**Calculated change in volume per atom and distance to the site's neighbours of point defects in crystals that contain titanium**

Table below has 12 point defects in crystals that contain titanium. Columns: change in volume per atom and distance to the site's neighbours. All values calculated with SevenNet-0 in SevenNet 0.13.0.

```
crystal	crystal structure	defect	change in volume (%)	mean distance to neighbours (Å)
BaSrTi2O6	P4mm	Zr-doped, cell of 30 atoms	2.3	2.1036
HfTi3N4	Cmmm	16.7% Zr, +1% biaxial strain in the (001) plane	2.3	2.2036
TiZn2Pd	P4/mmm	6.25% In	1.9	2.9339
TiCo2	cubic Laves	Ir-doped, cell of 24 atoms	1.8	2.4367
Ti3GeO8	C222	12.5% N	1.4	1.9375
TiAl3	Cu3Au type	Sn-doped, cell of 32 atoms	1.4	2.8887
Ti3MoSi3Ge	Pmm2	16.7% Ga, −2.4% biaxial strain in the (001) plane	0.8	2.7447
Ti2Al3Co	P4mm	16.7% Zn	0.4	2.8882
ZrTiF6	Fm-3m	Hf-doped, cell of 32 atoms	0.3	2.0218
TiO2	Pnnm	V-doped, −1.2% biaxial strain in the (100) plane, cell of 24 atoms	-0.1	1.9565
Hf4Ti3N7	R-3m	14.3% O	-0.2	2.2411
TiRu	CsCl type	6.25% Zn	-0.5	2.7088
```

Similar distance to the site's neighbours, different change in volume per atom: Ti3GeO8 with 12.5% N (1.9375 Å, 1.4 %) and V-doped TiO2 (1.9565 Å, −0.1 %). In this table, change in volume per atom does not track distance to the site's neighbours in any visible way.